### Density and volume per atom in crystals that contain antimony

For 10 crystals that contain antimony I give here the density and volume per atom. The values come from my own calculations with PBE, run in VASP 6.6.1. The column of mean atomic mass needs no calculation, since the formula fixes it.

| crystal | density (g/cm³) | mean atomic mass (u) | volume per atom (Å³) |
|---|---|---|---|
| Na3FeSb (Pm-3m) | 2.016 | 49.31 | 40.62 |
| Sc2GaSbAs2 (P6/mmm) | 3.043 | 71.87 | 39.22 |
| Sc3SbP2 (P-3m1) | 3.724 | 53.10 | 23.68 |
| Na4TmSb (P6/mmm) | 3.728 | 63.77 | 28.41 |
| Al3InSb4 (Pm) | 4.475 | 85.35 | 31.67 |
| Sb2Te4O (C2/m) | 4.875 | 109.99 | 37.47 |
| In2SbSe3 (P6/mmm) | 5.713 | 98.05 | 28.50 |
| BiSb2O2 (P4/mbm) | 6.393 | 96.90 | 25.17 |
| GeSb3O2 (P-6m2) | 6.791 | 78.32 | 19.15 |
| OsB2Sb3 (P-4m2) | 7.739 | 96.19 | 20.64 |

I see a general tendency for the volume per atom to be smaller in crystals whose density is higher. The volume per atom of Sb2Te4O is larger than that of Sc3SbP2 (37.47 Å³ against 23.68 Å³), even though Sb2Te4O has the higher density (4.875 g/cm³ against 3.724 g/cm³). I attribute the higher density of Sb2Te4O entirely to atomic mass. Its atoms average 109.99 u, while those of Sc3SbP2 average 53.10 u, so Sb2Te4O is denser even with more volume per atom. Of the crystals listed, OsB2Sb3 has the highest density, 7.739 g/cm³, and Na3FeSb the lowest, 2.016 g/cm³. Among the crystals that contain oxygen, 3 in all, the density averages 6.020 g/cm³. The remaining crystals average 4.348 g/cm³. Densities from PBE are usually slightly too low, since its volumes are usually slightly larger than measured.